Calculations with PBEsol+D3(BJ) in GPAW were carried out for 14 crystals that contain sulfur, and the resulting effective electron mass and band gap are tabulated below. The crystal structures had been relaxed with r2SCAN+D3(BJ) before these calculations were made.

```
crystal      structure  electron mass (mₑ)  band gap (eV)
Zn3Bi2S2Cl8       C2/m                0.70          2.524
LiBiSCl2          Cmcm                0.37          2.212
P4S5            P2_1/m                0.77          2.161
Mg3Bi2S2Cl8       C2/m                0.93          1.890
SnS2         CdI2 type                0.41          1.342
Al8Te2Se3S3         Cm                0.45          1.031
H2C7S6             P-1                2.47          1.028
Ga4Se3S           P3m1                0.14          1.012
GaInS2          P6_3mc                0.16          0.955
AgBiSCl2          Cmcm                0.34          0.875
GaIn3S4           P3m1                0.15          0.746
SiSeS             P3m1                0.35          0.717
Sn3Se4S2          P3m1                0.34          0.627
In8Te2Se3S3         Cm                0.09          0.352
```

At one end of the range lies H2C7S6, whose effective electron mass of 2.47 mₑ is the largest in the table. At the other end lies In8Te2Se3S3, with 0.09 mₑ. If the crystals are compared pairwise, the one with the larger effective electron mass mostly also has the larger band gap. Exceptions do occur. For H2C7S6, an effective electron mass of 2.47 mₑ is found together with a band gap of 1.028 eV, and for LiBiSCl2, an effective electron mass of 0.37 mₑ together with a band gap of 2.212 eV. Thus H2C7S6 has the larger effective electron mass, but its band gap is smaller. If the crystals that contain indium are taken separately, 3 in number, their mean effective electron mass is found to be 0.13 mₑ, compared with 0.66 mₑ for the remainder.